Longitudinal speed of sound, c-axis phonon-limited electron mobility at 300 K and c-axis phonon-limited hole mobility at 300 K in crystals of three elements

The table lists the calculated longitudinal speed of sound, c-axis phonon-limited electron mobility at 300 K and c-axis phonon-limited hole mobility at 300 K of 7 crystals of three elements, obtained with PBEsol in Quantum ESPRESSO 7.5. Mobilities combine HSE06 bands (VASP) with GGA electron–phonon couplings (Quantum ESPRESSO).

```
crystal          longitudinal speed of sound (km/s)  c-axis phonon-limited electron mobility at 300 K (cm²/(V s))  c-axis phonon-limited hole mobility at 300 K (cm²/(V s))
GaAlN2 (R3m)                                  8.523                                                       1319.71                                                     15.98
ScIn2N3 (P-3m1)                               6.806                                                       1162.15                                                     50.15
AlB2N3 (I-4m2)                               13.171                                                        636.81                                                     66.45
MgBeSe2 (P3m1)                                4.886                                                        401.33                                                     14.03
NaSbN2 (R-3m)                                 6.036                                                        314.47                                                      0.97
YScN2 (R3m)                                   6.451                                                         25.19                                                     15.30
Li2ZrN2 (P-3m1)                               8.217                                                         11.04                                                     26.22
```

The longitudinal speed of sound broadly follows the c-axis phonon-limited hole mobility at 300 K: crystals whose c-axis phonon-limited hole mobility at 300 K is higher mostly have a higher longitudinal speed of sound. The tendency does not hold for ScIn2N3 and GaAlN2: the c-axis phonon-limited hole mobility at 300 K of ScIn2N3 is higher (50.15 cm²/(V s) against 15.98 cm²/(V s)), while its longitudinal speed of sound is lower (6.806 km/s against 8.523 km/s). AlB2N3 has the highest longitudinal speed of sound in the table, at 13.171 km/s, and MgBeSe2 the lowest, at 4.886 km/s.